Computed basal-plane thermal expansion coefficient at 300 K, entropy at 298 K and maximum zone-centre phonon frequency without LO shift of crystals of three elements

The table below lists basal-plane thermal expansion coefficient at 300 K, entropy at 298 K and maximum zone-centre phonon frequency without LO shift for 9 crystals of three elements, all calculated with PBEsol in VASP.

| crystal | basal-plane thermal expansion coefficient at 300 K (×10⁻⁶/K) | entropy at 298 K (J/(K·mol of atoms)) | max. phonon at Γ, no LO shift (cm⁻¹) |
|---|---|---|---|
| RbBiS2 (R-3m) | 18.75 | 40.7 | 250 |
| ZnSiO3 (R-3) | 5.41 | 14.4 | 769 |
| AlGa3P4 (R3m) | 4.62 | 24.8 | 446 |
| Zn2CdS3 (P3m1) | 6.23 | 32.0 | 339 |
| ScIn2N3 (P-3m1) | 9.37 | 21.4 | 584 |
| K3Cu3As2 (R-3m) | 41.94 | 41.3 | 294 |
| InTlS2 (R-3m) | 9.45 | 41.0 | 268 |
| KYS2 (R-3m) | 11.84 | 31.7 | 270 |
| Y2SO2 (P-3m1) | 7.77 | 21.8 | 461 |

In most cases a higher entropy at 298 K goes along with a lower maximum zone-centre phonon frequency without LO shift. K3Cu3As2 and RbBiS2 are a case where it does not hold. K3Cu3As2 has 41.3 J/(K·mol of atoms) for entropy at 298 K and RbBiS2 has 40.7 J/(K·mol of atoms), yet the maximum zone-centre phonon frequency without LO shift of K3Cu3As2 is higher, at 294 cm⁻¹ against 250 cm⁻¹. For maximum zone-centre phonon frequency without LO shift, the range runs from 250 cm⁻¹ for RbBiS2 up to 769 cm⁻¹ for ZnSiO3.